### Minimum direct gaps of crystals that contain mercury

The minimum direct gaps tabulated here were calculated for 11 crystals that contain mercury. The calculations used HSE06@PBE and were run in GPAW. Prior to these calculations, all structures had been relaxed using PBE. Of the quantities tabulated, only the mean atomic mass is obtained from the formula rather than calculated.

```
crystal       structure  minimum direct gap (eV)  mean atomic mass (u)
HgSO4             F-43m                     3.73                    49
Li2HgSi2O6          R-3                     3.48                    33
Ba2HgB2O6          R-3m                     3.25                    54
Mg5HgO6            P2/m                     2.98                    35
Mg3HgS4              Cm                     2.65                    50
Al2In2CdHgO8         Pm                     1.88                    52
Mg2CdHgSe4         Pmm2                     1.76                    85
Ga2HgTe4            I-4                     1.27                   121
Cd2HgS3          P6_3mc                     1.24                    87
GaInHgTe4           I-4                     1.18                   128
Be3HgSeS3          P3m1                     1.00                    50
```

Taken as a whole, the table suggests that a lower mean atomic mass usually accompanies a larger minimum direct gap. Mg2CdHgSe4 and Be3HgSeS3 illustrate an exception: the minimum direct gap of Mg2CdHgSe4 (1.76 eV) is larger than that of Be3HgSeS3 (1.00 eV), but the mean atomic mass of Mg2CdHgSe4 (85 u) is higher than that of Be3HgSeS3 (50 u).

At 3.73 eV, the minimum direct gap of HgSO4 exceeds that of every other entry, and at 1.00 eV, the minimum direct gap of Be3HgSeS3 is below all the rest. If the table is divided according to whether the crystals contain oxygen, the 5 that do have a mean minimum direct gap of 3.06 eV and the rest 1.52 eV. Some of the crystals considered exist only on paper, and calculations of this type give no indication of whether all of them can be made.